**Table of band gap and density for crystals of space group Pmm2 that contain iodine**

The table below lists the band gap and density of 11 crystals of space group Pmm2 that contain iodine, calculated with PBEsol in VASP 6.6.1.

| crystal | band gap (eV) | density (g/cm³) |
|---|---|---|
| SrZnAsI | 0.858 | 3.97 |
| BaCaAsI | 0.519 | 3.41 |
| ZnHgPI | 1.156 | 6.27 |
| Cs2Pb2IBr2Cl3 | 1.521 | 4.54 |
| KCuAgI3 | 1.523 | 5.05 |
| BaCaIN | 0.000 | 4.07 |
| CsGeI2Br | 0.537 | 4.66 |
| AgAsPI | 0.000 | 6.22 |
| CaZnAsI | 1.022 | 3.76 |
| BaZnAsI | 0.000 | 4.45 |
| Y2HSe2I | 0.148 | 5.51 |

The values of density show no clear dependence on band gap here. The series CaZnAsI 3.76 g/cm³, SrZnAsI 3.97 g/cm³, BaZnAsI 4.45 g/cm³ differs only in one element, taken from successive rows of the same group. The density rises steadily along it.

Band gaps calculated with PBEsol are usually smaller than measured ones.